Table of mean nearest-neighbour distance and minimum direct gap for films with (110) faces

Calculations with PBE in GPAW 26.7.0 supply the mean nearest-neighbour distance and minimum direct gap of the 14 films with (110) faces shown below.

```
crystal        crystal structure    film  mean nearest-neighbour distance (Å)  minimum direct gap (eV)
PbSe(110)              rock salt  13.2 Å                               2.8997                      0.9
NaCl(110)              rock salt  16.1 Å                               2.7849                      4.3
Pb2SeS(110)               P4/mmm   6.1 Å                               2.7407                      1.4
CdS(110)             zinc blende  16.8 Å                               2.5264                      1.4
GaAs(110)            zinc blende  10.2 Å                               2.4822                      0.9
GaCuSe2(110)               I-42d  12.0 Å                               2.4122                      0.8
CuCl(110)            zinc blende   9.6 Å                               2.2924                      1.1
AlCuS2(110)                I-42d   7.6 Å                               2.2398                      1.9
BeSe(110)            zinc blende  20.1 Å                               2.2235                      2.8
BeS(110)             zinc blende   5.2 Å                               2.0532                      2.5
BAs(110)             zinc blende   8.5 Å                               2.0474                      1.3
HfSnO4(110)               I4_1md   4.8 Å                               1.9929                      2.3
AlN(110)               rock salt  12.9 Å                               1.9865                      1.2
In2Ge2O7(110)               C2/m   5.3 Å                               1.8523                      1.7
```

The values of the mean nearest-neighbour distance and those of the minimum direct gap vary independently of one another, as far as this table shows. The values of mean nearest-neighbour distance lie between 1.8523 Å, found for In2Ge2O7(110), and 2.8997 Å, found for PbSe(110).